The following 10 films that contain oxygen were calculated with PW91, using SIESTA 5.4.2. For each crystal the table shows the ionisation energy and electron affinity.

```
crystal        crystal structure    film  ionisation energy (eV)  electron affinity (eV)
Au2O3(010)                  Fdd2   6.5 Å                   6.524                    6.45
GeO2(0001)                P3_121   9.6 Å                   8.148                    4.99
ZnO(10-10)              wurtzite  11.2 Å                   5.954                    4.85
ZrSiO4(110)                F-43m   8.8 Å                   5.845                    4.78
TiO2(001)               P4_2/mnm   4.4 Å                   5.239                    3.92
MgZnO2(11-20)               R-3m   4.5 Å                   3.980                    3.78
HfO2(100)                 Pca2_1  10.5 Å                   6.976                    2.91
Mg2ZnO3(001)                Immm   9.1 Å                   4.101                    2.72
MgO(001)               rock salt   6.3 Å                   5.130                    1.47
BaO2(001)                 I4/mmm   3.5 Å                   3.974                    1.24
```

Crystals with a higher ionisation energy mostly have a larger electron affinity as well, though this is a tendency and not a strict rule. HfO2(100) and ZrSiO4(110) go against this trend. HfO2(100) has the higher ionisation energy of the two (6.976 eV against 5.845 eV), yet its electron affinity (2.91 eV) is smaller than that of ZrSiO4(110) (4.78 eV). MgO(001) is a further exception. Its ionisation energy is higher than that of MgZnO2(11-20) (5.130 eV against 3.980 eV), yet its electron affinity is smaller than that of MgZnO2(11-20) (1.47 eV against 3.78 eV). With ionisation energies of 3.980 eV and 3.974 eV, MgZnO2(11-20) and BaO2(001) are hardly different in this respect. Their electron affinities, 3.78 eV and 1.24 eV, are clearly apart.